I calculated the ionisation energy, electron affinity and band gap of 11 films that contain gallium with r2SCAN, using VASP, and collect the results in the table below. The structures used here had been relaxed with PBE in advance.

```
crystal            crystal structure                     film  ionisation energy (eV)  electron affinity (eV)  band gap (eV)
Al2GaAs3(100)                      –  10 Å, As at the surface                     5.5                    4.35          1.139
GaIn5As6(010)                     Cm                    6.5 Å                     5.1                    4.29          0.823
Al4Ga2Sb3As3(100)                  –   8 Å, Sb at the surface                     4.9                    4.03          0.837
GaInSbP(11-20)                  P3m1                    8.5 Å                     5.0                    3.89          1.159
GaIn2Sb2As(100)                 Imm2                    8.9 Å                     4.8                    3.84          0.997
Li3Al2GaO6(10-10)               P31m                   13.9 Å                     6.2                    3.81          2.343
GaN(10-10)                  wurtzite                    5.6 Å                     5.9                    3.80          2.149
GaInAsN(11-20)                  P3m1                    3.7 Å                     5.4                    3.76          1.626
Ga5As4P(11-20)                   R3m                    4.0 Å                     5.5                    3.66          1.887
Al3GaPN3(11-20)                 P3m1                    6.6 Å                     5.1                    3.62          1.521
AlGaO3(0001)                     R-3                   17.9 Å                     6.9                    2.66          4.215
```

I observe a general tendency for the electron affinity to be smaller in crystals whose band gap is larger, with some exceptions. This does not hold for Li3Al2GaO6(10-10) and Al3GaPN3(11-20). Although Li3Al2GaO6(10-10) has the larger band gap (2.343 eV against 1.521 eV), its electron affinity (3.81 eV) is larger than that of Al3GaPN3(11-20) (3.62 eV).

I also find the opposite behaviour for Al2GaAs3(100) and Al4Ga2Sb3As3(100), where the larger band gap belongs to Al2GaAs3(100) (1.139 eV, compared with 0.837 eV for Al4Ga2Sb3As3(100)) but the electron affinity of Al2GaAs3(100), 4.35 eV, is larger than the 4.03 eV obtained for Al4Ga2Sb3As3(100). The calculated electron affinity is smallest for AlGaO3(0001), with 2.66 eV, and largest for Al2GaAs3(100), with 4.35 eV.